## Debye temperature, Young's modulus and Poisson's ratio of crystals of space group C2

Here we have 7 crystals of space group C2, and the table gives their Debye temperature, Young's modulus and Poisson's ratio as we calculate them with SevenNet-l3i5 in SevenNet 0.13.0.

| crystal | elastic Debye temperature (K) | Young's modulus (GPa) | Poisson's ratio |
|---|---|---|---|
| Lu2TaNbO8 | 399 | 171 | 0.3143 |
| Y2TaNbO8 | 438 | 156 | 0.3118 |
| Si2CO6 | 689 | 142 | 0.1728 |
| Sc2TaNbO8 | 435 | 137 | 0.3385 |
| La2TaNbO8 | 364 | 122 | 0.3165 |
| TiGe2O6 | 303 | 42 | 0.1760 |
| In2CdTe2Se2 | 153 | 30 | 0.2693 |

Si2CO6 has the highest Debye temperature in the table, 689 K, and In2CdTe2Se2 has the lowest, 153 K. The table shows a clear tendency. Crystals whose Young's modulus is higher mostly have a Debye temperature that is higher too. Take Lu2TaNbO8 and Si2CO6. The Young's modulus of Lu2TaNbO8 is higher, 171 GPa against 142 GPa, but its Debye temperature, 399 K, is lower than that of Si2CO6, 689 K. The Debye temperature changes direction along this series, where only one element moves down its group: Sc2TaNbO8 435 K, Y2TaNbO8 438 K, La2TaNbO8 364 K.